Computed values of outward shift of the neighbours and gap between filled and empty levels for point defects in crystals that contain lutetium

Calculations with PBE in the unnamed code yield the outward shift of the neighbours and gap between filled and empty levels of 10 point defects in crystals that contain lutetium, which the table collects.

```
crystal,crystal structure,defect,mean outward shift of neighbours (Å),gap between filled and empty levels (eV)
Lu2TaNbO8,P2,"Ta-on-Lu antisite (site 1 of 2), cell of 24 atoms",-0.072,0.0
LuYSe2F2,R-3m,"Lu vacancy, cell of 23 atoms",0.050,0.0
LuHS,P4/nmm,"S vacancy, cell of 23 atoms",-0.006,0.0
RbLuSO,R3m,"Lu vacancy, cell of 27 atoms",0.590,0.0
LuYAl2O6,Imm2,"Al vacancy, cell of 39 atoms",0.120,0.0
LuAl2GaO6,R3,"Al vacancy (site 2 of 2), cell of 39 atoms",0.258,0.2
LuScTa2O8,C2,"O vacancy (site 2 of 4), cell of 23 atoms",-0.016,1.1
La2Lu2Y2O9,P3m1,"O vacancy (next to 1 Lu and 3 Y), cell of 44 atoms",0.008,1.2
LuGaIn2O6,R3,"In-on-Ga antisite, cell of 40 atoms",0.120,1.9
NaLuSeS,I4_1md,"S-on-Se antisite, cell of 32 atoms",-0.049,2.0
```

Knowing the outward shift of the neighbours of a crystal here says little about its gap between filled and empty levels.